Table: mean nearest-neighbour distance and density for crystals of three elements

The table below lists the mean nearest-neighbour distance and density of 10 crystals of three elements, which I calculated with PET-OMAD-S+D3(BJ) in UPET. I have included the mean atomic mass, but it was not calculated in the same sense as the other columns. It comes from the formula alone.

```
crystal   structure  mean nearest-neighbour distance (Å)  mean atomic mass (u)  density (g/cm³)
Si3Ge3N8         Cc                                1.762                    30             4.35
TaVO5        Pmn2_1                                1.788                    45             5.82
Hf3Si3N8         C2                                1.792                    52             7.68
ZnSnO3          R3c                                1.996                    46             6.94
SnBr2F2        Cmmm                                2.233                    63             3.95
GaInP2        I-42d                                2.384                    62             4.66
ZnGa2Se4        I-4                                2.407                    74             5.50
Hg2TeS        P-4m2                                2.604                   140             8.09
AlIn2Sb3     C222_1                                2.689                   104             5.47
K2BaS2        P-3m1                                3.036                    56             3.08
```

If I compare two crystals from the table, the one with the larger mean nearest-neighbour distance more often than not has the higher mean atomic mass. I would point to K2BaS2 and ZnGa2Se4 as a case that goes against this. Although K2BaS2 has the larger mean nearest-neighbour distance (3.036 Å, compared with 2.407 Å), its mean atomic mass (56 u) is lower than that of ZnGa2Se4 (74 u). I find the largest mean nearest-neighbour distance for K2BaS2, at 3.036 Å, and the smallest for Si3Ge3N8, at 1.762 Å.